Crystals that contain phosphorus, calculated formation energy, band gap and density

Calculations with LAK in VASP gave the formation energy, band gap and density shown here. The set covers 8 crystals that contain phosphorus.

```
crystal    structure  formation energy (eV/atom)  band gap (eV)  density (g/cm³)
Ru4BiP          P4mm                       0.203          0.000            10.65
Cd2SnPbP4        I-4                      -0.114          0.364             5.08
Ru4AsP          P4mm                      -0.175          0.000             9.62
Al2AsP         P-3m1                      -0.238          0.000             3.88
Al3SbPN         P3m1                      -0.306          0.000             3.47
B2PN           P-4m2                      -0.312          1.131             3.12
ZnSiP2         P-4m2                      -0.377          1.268             3.32
Al2AsP           R3m                      -0.663          2.132             3.00
```

A higher formation energy usually goes with a higher density in this table. Not all pairs follow the trend. Cd2SnPbP4 has a higher formation energy than Ru4AsP (-0.114 eV/atom vs. -0.175 eV/atom). Its density is lower, though: 5.08 g/cm³ vs. 9.62 g/cm³. Split the table by whether the crystals contain aluminium. The 3 that do have a mean formation energy of -0.402 eV/atom. The others have -0.155 eV/atom.